### Formation energy and mean nearest-neighbour distance for crystals that contain copper

The table gives formation energy and mean nearest-neighbour distance for 10 crystals that contain copper, calculated with r2SCAN in the unnamed code. The column of mean atomic mass needs no calculation, only the formula.

| crystal | structure | formation energy (eV/atom) | mean nearest-neighbour distance (Å) | mean atomic mass (u) |
|---|---|---|---|---|
| GaCuTe2 | P4/mmm | -0.080 | 2.80 | 97.1 |
| TaCuW2 | F-43m | 0.253 | 2.72 | 153.0 |
| CuAg3I4 | P-43m | -0.393 | 2.71 | 111.8 |
| CuIr | WC type | 0.131 | 2.64 | 127.9 |
| TaCu5RhMo | Cm | 0.136 | 2.55 | 87.2 |
| In4Ni6CuPd | Pmm2 | -0.029 | 2.49 | 81.8 |
| BeCu3Te4 | P-43m | -0.144 | 2.46 | 88.8 |
| FeCu2SnSe4 | I-42m | -0.357 | 2.44 | 77.2 |
| MnCu2SiS4 | Pmn2_1 | -0.739 | 2.21 | 42.3 |
| MgCuPb2O4 | P4/mmm | -1.045 | 2.05 | 70.8 |

- The formation energy ranges from -1.045 eV/atom for MgCuPb2O4 to 0.253 eV/atom for TaCuW2.
- Crystals with a higher mean atomic mass mostly have a higher formation energy as well.
- CuAg3I4 and In4Ni6CuPd are an exception. The mean atomic mass of CuAg3I4, 111.8 u, exceeds that of In4Ni6CuPd, 81.8 u, yet the formation energy of CuAg3I4 is lower: -0.393 eV/atom against -0.029 eV/atom.

Whether every one of these crystals can actually be made is not something these calculations reveal. Some are known only on paper.